Formation energy, band gap and mean nearest-neighbour distance of crystals that contain oxygen

The table lists the formation energy, band gap and mean nearest-neighbour distance of 15 crystals that contain oxygen, calculated with r2SCAN in VASP 6.6.1. The mean atomic mass followed from the formula and was not part of the calculated results. Calculations of this kind did not show whether all of these crystals can be made, and some exist only on paper.

| crystal | formation energy (eV/atom) | band gap (eV) | mean nearest-neighbour distance (Å) | mean atomic mass (u) |
|---|---|---|---|---|
| SrCaNb2O6 (Fm-3m) | -3.085 | 0.00 | 2.18 | 41.0 |
| Sr3Sn2O7 (Cmcm) | -2.608 | 3.10 | 2.16 | 51.0 |
| Sc2NbPb4BiO12 (Pmm2) | -2.164 | 1.12 | 2.08 | 70.6 |
| MgIn2O4 (spinel) | -2.168 | 2.58 | 2.07 | 45.4 |
| HfWO4 (P2_13) | -2.308 | 0.00 | 2.05 | 71.1 |
| Y2CuAgO4 (P-3m1) | -2.589 | 2.29 | 2.02 | 51.7 |
| Ca2TiPbO6 (Amm2) | -2.559 | 1.39 | 2.00 | 43.1 |
| Hf3TiO8 (Amm2) | -3.696 | 3.17 | 1.99 | 59.3 |
| MgO (zinc blende) | -2.887 | 4.35 | 1.97 | 20.2 |
| YTaNbAlO8 (P2) | -3.296 | 3.91 | 1.93 | 43.1 |
| TiNbO4 (I4_1/a) | -2.985 | 0.00 | 1.91 | 34.1 |
| NaMoO3F (P2_1/m) | -2.431 | 3.62 | 1.91 | 31.0 |
| AlGaFe4O8 (F-43m) | -1.980 | 0.00 | 1.89 | 32.0 |
| TiVO4 (Cm) | -3.003 | 0.55 | 1.82 | 27.1 |
| GaAsO4 (P3_121) | -1.666 | 3.99 | 1.72 | 34.8 |

At 2.18 Å, SrCaNb2O6 showed the largest mean nearest-neighbour distance of the table. GaAsO4 showed the smallest mean nearest-neighbour distance, at 1.72 Å. A larger mean nearest-neighbour distance generally went together with a higher mean atomic mass.

SrCaNb2O6 was an exception when compared with Hf3TiO8. Its mean nearest-neighbour distance was larger, 2.18 Å against 1.99 Å, and yet its mean atomic mass was lower, 41.0 u against 59.3 u. Sc2NbPb4BiO12 and MgIn2O4 had nearly the same mean nearest-neighbour distance (2.08 Å and 2.07 Å), but their mean atomic mass differed clearly (70.6 u against 45.4 u).